For 8 films with (100) faces that contain oxygen, the surface energy, density of states near the Fermi level and band gap were calculated with PBEsol, using CP2K. The results are gathered in the table below.

| crystal | crystal structure | film | surface energy (J/m²) | DOS within 0.2 eV of the Fermi level (states/eV per atom) | band gap (eV) |
|---|---|---|---|---|---|
| NbVO4(100) | P-42_1m | 4.7 Å | 1.1 | 0.438 | 0.00 |
| RuO2(100) | P4_2/mnm | 8.9 Å | 1.7 | 0.575 | 0.00 |
| TiWO4(100) | Pmma | 3.9 Å | 0.8 | 0.198 | 0.00 |
| VO2(100) | rutile | 4.6 Å | 0.9 | 0.371 | 0.00 |
| IrO2(100) | rutile | 4.5 Å | 2.2 | 0.917 | 0.00 |
| CuBiTeO(100) | P4/nmm | 4.0 Å | 0.4 | 0.128 | 0.00 |
| La2CuO4(100) | I4/mmm | 9.9 Å | 1.1 | 0.205 | 0.00 |
| RuWO4(100) | Cmmm | 10.2 Å | 1.8 | 0.623 | 0.00 |

Among the crystals in the table, IrO2(100) has the highest surface energy (2.2 J/m²), and CuBiTeO(100) has the lowest surface energy (0.4 J/m²). Crystals with a higher density of states near the Fermi level tend to have a higher surface energy as well. An exception is VO2(100). Its density of states near the Fermi level (0.371 states/eV per atom) is higher than that of La2CuO4(100) (0.205 states/eV per atom), while its surface energy (0.9 J/m²) is lower than that of La2CuO4(100) (1.1 J/m²).